# Crystals of space group P6_3mc: longitudinal speed of sound, elastic constant C44 and mean nearest-neighbour distance from calculation

Each of the 9 crystals of space group P6_3mc in this table has its longitudinal speed of sound, elastic constant C44 and mean nearest-neighbour distance from a PBEsol calculation run in the unnamed plane-wave code.

| crystal | longitudinal speed of sound (km/s) | C44 (GPa) | mean nearest-neighbour distance (Å) |
|---|---|---|---|
| Zr2Mo2SiC3 | 7.7 | 193 | 2.25 |
| NbNiGe | 5.9 | 92 | 2.46 |
| WSiC2 | 6.8 | 83 | 1.93 |
| AlGaInN3 | 7.0 | 68 | 1.94 |
| Ga2InN3 | 6.5 | 66 | 1.97 |
| LaAuPb | 3.2 | 45 | 2.97 |
| Zn2HgTe3 | 3.3 | 16 | 2.66 |
| HgZnTe2 | 3.1 | 16 | 2.68 |
| NaCdP | 3.9 | 7 | 2.63 |

Of all the crystals listed, Zr2Mo2SiC3 has the highest elastic constant C44 (193 GPa) and NaCdP the lowest elastic constant C44 (7 GPa). Where the elastic constant C44 is higher, the longitudinal speed of sound is usually higher too. The rule does not hold for every pair. NbNiGe has a higher elastic constant C44 than AlGaInN3 (92 GPa against 68 GPa), yet a lower longitudinal speed of sound (5.9 km/s against 7.0 km/s).